This table covers 7 crystals that contain caesium. For each one it gives the band gap and longitudinal speed of sound. We calculated these with PBEsol, using the unnamed plane-wave code.

| crystal | band gap (eV) | longitudinal speed of sound (km/s) |
|---|---|---|
| Cs2Ge2O3 (R-3m) | 0.96 | 3.447 |
| Cs3RbH4 (Pm-3m) | 1.60 | 2.473 |
| Cs12Br5Cl3O2 (R32) | 2.15 | 2.235 |
| Cs2PtCl5F (I4mm) | 1.99 | 2.179 |
| Cs2PtClF5 (I4mm) | 2.42 | 2.156 |
| CsRbPb2I6 (Pmn2_1) | 2.35 | 2.012 |
| CsAg2I3 (Cmcm) | 2.22 | 1.880 |

The largest band gap belongs to Cs2PtClF5, with 2.42 eV. The smallest band gap belongs to Cs2Ge2O3, with 0.96 eV. The band gap and the longitudinal speed of sound tend to move in opposite directions. A crystal with a larger band gap usually has a lower longitudinal speed of sound. An exception is Cs2PtClF5. Its band gap is larger than that of CsAg2I3, at 2.42 eV against 2.22 eV. Its longitudinal speed of sound is higher, though, at 2.156 km/s against 1.880 km/s.